Formation energy and Poisson's ratio in crystals that contain silicon

I calculated the formation energy and Poisson's ratio of 10 crystals that contain silicon with SevenNet-0 in SevenNet, and the table below lists the results.

\begin{tabular}{lrrr}
\hline
crystal & structure & formation energy (eV/atom) & Poisson's ratio \\
\hline
Co5Ni3Si3Ge5 & Pm & -0.37 & 0.37 \\
NiRuSiGe & P2\_1 & -0.46 & 0.40 \\
CoPtSiGe & Pmn2\_1 & -0.49 & 0.40 \\
TiSiO4 & C222\_1 & -2.94 & 0.00 \\
HfSi5C6 & P3m1 & -0.22 & 0.33 \\
ScInSi2O7 & C2/c & -2.75 & 0.32 \\
Co2Ni2Si3Ge & Pm & -0.48 & 0.38 \\
SiCO4 & P2 & -1.83 & 0.20 \\
Si2Sb3AsO14 & P3 & -1.53 & 0.31 \\
K2SiF6 & Fm-3m & -3.13 & 0.29 \\
\hline
\end{tabular}

Averaged over the 4 crystals that contain oxygen, the Poisson's ratio is 0.21. For the rest it is 0.36. There is a tendency for the formation energy to be higher in crystals whose Poisson's ratio is higher, but it does not hold for every pair. An exception I find is CoPtSiGe, whose Poisson's ratio (0.40) is higher than that of HfSi5C6 (0.33) while its formation energy (-0.49 eV/atom) is lower than that of HfSi5C6 (-0.22 eV/atom).